The table below lists the effective electron mass and band gap of 10 crystals that contain magnesium, all calculated with LDA in VASP.

```
crystal	structure	electron mass (mₑ)	band gap (eV)
Mg7Te5SeS	Cm	0.19	2.02
Mg2HfTiO6	Fm-3m	0.28	1.21
MgS	P4_2/mnm	0.26	3.29
MgZn2CdO4	Pm	0.17	0.71
MgZn2S3	Imm2	0.20	2.47
MgZnCd4Se6	Pm	0.08	0.77
Lu2MgO4	I4/mmm	0.49	3.39
Li2MgSiSe3S	Cm	0.25	2.41
Mg2TiO4	P4_122	3.76	3.47
MgPbSe2	P3m1	0.38	0.79
```

The band gap ranges from 0.71 eV for MgZn2CdO4 up to 3.47 eV for Mg2TiO4. As a general trend, a crystal with a larger band gap tends to have a larger effective electron mass too. One case running against this is MgZn2S3, whose band gap (2.47 eV) exceeds that of MgPbSe2 (0.79 eV) while its effective electron mass (0.20 mₑ) is smaller than that of MgPbSe2 (0.38 mₑ). If we separate out the 3 crystals that contain zinc, their mean band gap comes to 1.32 eV, compared with 2.37 eV for the rest.